The table below lists the mean nearest-neighbour distance and density of 11 crystals of space group P6_3/mmc, calculated with RPBE in VASP 6.6.1. The mean atomic mass is determined by the formula of each crystal and is therefore independent of the calculations.

| crystal | mean nearest-neighbour distance (Å) | mean atomic mass (u) | density (g/cm³) |
|---|---|---|---|
| Mn3Ir | 2.4684 | 89.3 | 12.5 |
| YAlO3 | 1.9601 | 32.8 | 4.4 |
| YAl3 | 2.8603 | 42.5 | 3.5 |
| Ge | 2.5106 | 72.6 | 4.9 |
| C | 1.5518 | 12.0 | 3.4 |
| Al3Ir | 2.5351 | 68.3 | 7.2 |
| Ag | 2.9659 | 107.9 | 9.6 |
| AlInO3 | 1.9730 | 38.0 | 5.5 |
| AlBiO3 | 1.9944 | 56.8 | 7.0 |
| Si | 2.3751 | 28.1 | 2.2 |
| Ta3AlC2 | 2.3208 | 99.0 | 12.1 |

A positive relation between mean atomic mass and density is apparent. Crystals whose mean atomic mass is higher generally have a higher density, though not in every case. An exception is Ge. Its mean atomic mass (72.6 u) is higher than that of AlBiO3 (56.8 u), yet its density, 4.9 g/cm³, is lower than the 7.0 g/cm³ of AlBiO3. Since the volume per atom of Ge, 24.516 Å³, exceeds that of AlBiO3, 13.425 Å³, the density of Ge is lower despite its heavier atoms. With a density of 12.5 g/cm³, Mn3Ir stands at the top of the set. Si stands at the bottom, with 2.2 g/cm³.